Minimum direct gap, electron affinity and ionisation energy across films with (110) faces

We ran HSE06@PBE in GPAW 26.7.0 on 9 films with (110) faces. What came out is the minimum direct gap, electron affinity and ionisation energy you see in the table. We didn't relax the structures in this step. They'd been relaxed with r2SCAN before.

| crystal | crystal structure | film | minimum direct gap (eV) | electron affinity (eV) | ionisation energy (eV) |
|---|---|---|---|---|---|
| SrCaTe2(110) | P4/mmm | 9.7 Å | 2.7 | 2.26 | 5.00 |
| GaP(110) | zinc blende | 17.5 Å | 2.4 | 3.98 | 5.73 |
| Sr2HfSiO6(110) | Fm-3m | 5.5 Å | 3.0 | 2.85 | 5.89 |
| ZnSe(110) | zinc blende | 12.0 Å | 2.7 | 3.66 | 6.34 |
| InAgS2(110) | Pna2_1 | 10.6 Å | 1.8 | 4.79 | 6.62 |
| GaAgSe2(110) | I-42d | 4.2 Å | 3.5 | 3.49 | 6.71 |
| BeS(110) | zinc blende | 15.5 Å | 4.3 | 3.29 | 7.08 |
| Zn3SO2(110) | Cmc2_1 | 10.2 Å | 3.2 | 4.36 | 7.52 |
| Nb2O5(110) | C2/m | 11.0 Å | 4.5 | 3.56 | 7.84 |

- Now compare the ionisation energy with the minimum direct gap. A higher ionisation energy mostly comes with a larger minimum direct gap.
- The trend isn't perfect. Compare InAgS2(110) with SrCaTe2(110). Ionisation energy: 6.62 eV and 5.00 eV. Minimum direct gap: 1.8 eV and 2.7 eV. So InAgS2(110) has the higher ionisation energy, but its minimum direct gap is smaller.
- Now group them. Crystals that contain oxygen: 3 of them, mean ionisation energy 7.08 eV. All the others: mean ionisation energy 6.25 eV.